# Maximum atomic spin moment, band gap on the k-point mesh and formation energy for a set of crystals that contain boron

Listed here are 14 crystals that contain boron together with their maximum atomic spin moment, band gap on the k-point mesh and formation energy. The calculations used PBE+U as implemented in VASP. Gaps under 0.1 eV are given as zero. The mean atomic mass follows directly from each formula and is not a result of the calculations.

| crystal | structure | mean atomic mass (u) | max. spin moment of an atom (μB) | gap on the k-point mesh (eV) | formation energy (eV/atom) |
|---|---|---|---|---|---|
| Al3FeB6O15 | R3 | 17.7 | 4.3 | 2.81 | −2.900 |
| CaCrB3O7 | Cmme | 19.7 | 3.0 | 2.89 | −2.918 |
| MgNi2B2O6 | Pnnm | 23.6 | 1.8 | 4.21 | −2.333 |
| CaNi2B2O7 | R-3c | 24.3 | 2.1 | 1.48 | −2.136 |
| CaCo2B2O6 | I4cm | 25.1 | 2.7 | 2.38 | −2.371 |
| BaNi2B2O6 | I4/mcm | 33.8 | 1.8 | 2.75 | −2.303 |
| CsNiBF6 | Imma | 35.2 | 1.8 | 5.45 | −2.595 |
| HfMn3B2O8 | Pmc2_1 | 35.2 | 4.6 | 2.76 | −2.760 |
| Eu2BN2F | Pnma | 60.3 | 6.7 | 0.98 | −1.949 |
| Gd2Fe17B2 | C2/m | 61.2 | 7.1 | 0.00 | −0.053 |
| GdRu4B4 | P4_2/n | 67.2 | 6.9 | 0.00 | −0.457 |
| GdPd4B4 | P4_2/nmc | 69.6 | 6.9 | 0.00 | −0.285 |
| Gd2VB2 | Pnma | 77.4 | 7.0 | 0.00 | 0.157 |
| Eu5W2B6 | R-3m | 91.7 | 6.9 | 0.00 | 0.039 |

BaNi2B2O6 and HfMn3B2O8 have nearly the same band gap on the k-point mesh, 2.75 eV and 2.76 eV, but clearly different maximum atomic spin moments, 1.8 μB and 4.6 μB. As a rule, the entries with a larger band gap on the k-point mesh are those with a smaller maximum atomic spin moment. The trend does not hold for Al3FeB6O15 and CaNi2B2O7. Although the band gap on the k-point mesh of Al3FeB6O15 is larger (2.81 eV versus 1.48 eV), its maximum atomic spin moment is larger (4.3 μB versus 2.1 μB). Likewise, CaCrB3O7 has a larger band gap on the k-point mesh than BaNi2B2O6, 2.89 eV compared with 2.75 eV, while its maximum atomic spin moment is larger, with 3.0 μB for CaCrB3O7 and 1.8 μB for BaNi2B2O6. The mean maximum atomic spin moment is 1.9 μB among the 4 crystals that contain nickel and 5.6 μB among the others.